We report the band gap and net spin moment per atom of 10 crystals of space group F-43m that contain sulfur, calculated at the PBE level with CP2K. With PBE, calculated band gaps tend to fall below measured values.

```
crystal    band gap (eV)  net moment per atom (μB)
GaFe4S8              0.0                       0.5
V4GaS8               0.0                       0.4
V4GeS8               0.0                       0.3
Cr4InCuS8            0.0                       0.9
Cr4GaS8              0.0                       0.8
Cr4AlAuS8            0.2                       0.9
Cr4AlCuS8            0.3                       0.9
Cr4AlAgS8            0.6                       0.9
LiCr4AlS8            0.8                       0.9
CaZnCr4S8            1.1                       0.9
```

Crystals with a larger net spin moment per atom tend to have a larger band gap as well. Replacing one element by its heavier group neighbour shifts band gap without a consistent direction: Cr4AlCuS8 0.3 eV, Cr4AlAgS8 0.6 eV, Cr4AlAuS8 0.2 eV. The 7 crystals that contain chromium have a mean band gap of 0.4 eV, the others 0.0 eV.